We report the density, effective hole mass, effective electron mass and band gap of 7 crystals that contain tellurium. Every value results from a calculation with r2SCAN in VASP 6.6.1.

| crystal | structure | density (g/cm³) | hole mass (mₑ) | electron mass (mₑ) | band gap (eV) |
|---|---|---|---|---|---|
| Cd6TeSe3S2 | P3m1 | 5.317 | 0.30 | 0.1 | 0.340 |
| SrSn3Te4 | Pm-3m | 5.864 | 0.05 | 0.1 | 0.357 |
| Zn5HgTe3S3 | P3m1 | 5.552 | 0.28 | 0.1 | 0.471 |
| MgAg2SiTe4 | I-4 | 5.176 | 0.35 | 0.2 | 1.304 |
| Cd2Pb2TeSe2S | Pc | 7.262 | 0.66 | 0.2 | 0.791 |
| Mg2TeSe | R-3m | 4.551 | 0.35 | 0.3 | 1.023 |
| Sr3Te2Se | P-6m2 | 4.633 | 0.58 | 0.5 | 2.309 |

A larger effective electron mass mostly goes with a larger effective hole mass in this set. Mg2TeSe and Cd2Pb2TeSe2S illustrate a departure: the effective electron mass is 0.3 mₑ for Mg2TeSe and 0.2 mₑ for Cd2Pb2TeSe2S, but the effective hole mass of Mg2TeSe (0.35 mₑ) is smaller than that of Cd2Pb2TeSe2S (0.66 mₑ). We split the table into the 4 crystals that contain selenium and the others. Their mean effective hole mass is 0.47 mₑ and 0.23 mₑ, respectively.